We calculated the ionisation energy and band gap of 13 films that contain nitrogen with PBE0@PBE in GPAW 26.7.0, and the table collects the results. The geometries come from an earlier relaxation with PBEsol.

| crystal | crystal structure | film | ionisation energy (eV) | band gap (eV) |
|---|---|---|---|---|
| GaPN2O(010) | Cm | 8.8 Å | 8.5 | 5.09 |
| SiGeN2O(100) | P2_1 | 14.4 Å | 8.2 | 5.18 |
| TaNO(001) | P2_1/c | 10.2 Å | 8.0 | 3.76 |
| Si3N4(0001) | P6_3/m | 7.3 Å | 7.1 | 4.08 |
| GaAlN2(100) | P-4m2 | 7.9 Å | 6.9 | 3.84 |
| Al2Ga5N7(110) | – | 11 Å, Al at the surface | 6.8 | 3.65 |
| BaCSNCl(010) | P2_1/m | 9.2 Å | 6.8 | 5.95 |
| Al2GaIn3N6(010) | Cm | 10.0 Å | 6.4 | 2.48 |
| InAlN2(110) | I-42d | 5.0 Å | 6.3 | 2.51 |
| CsReN2F2(001) | C2/c | 12.2 Å | 6.1 | 3.19 |
| Y2Si3N4O3(100) | P-42_1m | 11.4 Å | 5.8 | 3.62 |
| YAlN2(11-20) | P3m1 | 5.2 Å | 4.9 | 3.11 |
| YN(001) | – | 15 Å, Y at the surface | 4.3 | 1.85 |

The ionisation energy and the band gap tend to rise together: a higher ionisation energy usually means a larger band gap. TaNO(001) and BaCSNCl(010) go against this tendency: TaNO(001) has the higher ionisation energy (8.0 eV against 6.8 eV), yet its band gap, 3.76 eV, is smaller than that of BaCSNCl(010), 5.95 eV. Of the crystals listed, 3 contain yttrium. Their mean band gap is 2.86 eV, compared with 3.97 eV for the others. GaAlN2(100) and BaCSNCl(010) show that a similar ionisation energy need not mean a similar band gap. The ionisation energies are 6.9 eV and 6.8 eV, the band gaps 3.84 eV and 5.95 eV. The largest band gap belongs to BaCSNCl(010), at 5.95 eV. The smallest belongs to YN(001), at 1.85 eV.